Using UPET, I obtained the Poisson's ratio and Young's modulus of 9 crystals that contain niobium at the PET-OMAD-S level. These calculated values are listed in the table. The mean atomic mass is given for reference and comes from the chemical formula, not from any calculation.

```
crystal           mean atomic mass (u)  Poisson's ratio  Young's modulus (GPa)
NbVSi (P3m1)                     57.31             0.40                   92.3
NbPt2 (Immm)                    161.02             0.31                  275.6
Nb4CN2 (I4/mmm)                  58.81             0.29                  309.6
Nb4As3P (Cm)                     78.42             0.29                  207.0
Nb8C3N3 (C222)                   58.66             0.28                  340.4
Hf3Nb2N5 (C2/m)                  79.13             0.27                  351.1
ZrNb3C4 (Pm-3m)                  52.25             0.26                  378.4
TaNb2V3N6 (Amm2)                 50.30             0.25                  455.8
TaNbB2 (Amm2)                    73.87             0.20                  441.2
```

Crystals with a higher Young's modulus tend to have a lower Poisson's ratio, although the trend is not strict. This does not hold for NbPt2 and Nb4As3P. Although NbPt2 has the higher Young's modulus (275.6 GPa against 207.0 GPa), its Poisson's ratio (0.31) is higher than that of Nb4As3P (0.29). Of the crystals in the table, NbVSi has the highest Poisson's ratio, 0.40, and TaNbB2 has the lowest, 0.20.